**Crystals that contain titanium: minimum direct gaps**

Given below are minimum direct gaps of 16 crystals that contain titanium, as calculated with TASK using GPAW. Relaxation of the structures was done earlier, with PBEsol, a different method. The mean atomic mass is given by the chemical formula alone and was not calculated.

```
crystal        structure  mean atomic mass (u)  minimum direct gap (eV)
TiNiGe      half-Heusler                 59.73                    1.794
TiGeO4              Cmmm                 30.75                    2.155
HfTiO4              R-3m                 48.39                    2.526
Ba2HfTiO6         P4/mmm                 59.70                    2.783
Sr2HfTiO6         P4/mmm                 49.76                    2.946
NaLaTi2O6         P4/mmm                 35.36                    3.008
HfTiSnPbO6         F-43m                 64.83                    3.103
SrTiO3              P4mm                 36.70                    3.113
Ba3ZrTi2O9         P-3m1                 49.53                    3.159
Li2TiO3             Immm                 18.29                    3.234
TiO2            I4_1/amd                 26.62                    3.305
Ba2HfTiO6          Fm-3m                 59.70                    3.352
KLaTiO4           P4/nmm                 41.41                    3.382
TiZn2SiO6             R3                 30.27                    3.499
ZrTiPb2O6           P4mm                 64.95                    3.868
Ba2TiSnO6          Fm-3m                 53.72                    3.904
```

Ba2TiSnO6 has the largest minimum direct gap in the table, at 3.904 eV. TiNiGe has the smallest, at 1.794 eV. No consistent trend links the mean atomic mass to the minimum direct gap across these crystals. With almost equal mean atomic mass, 59.73 u for TiNiGe and 59.70 u for Ba2HfTiO6 (Fm-3m), the two still differ clearly in minimum direct gap (1.794 eV and 3.352 eV).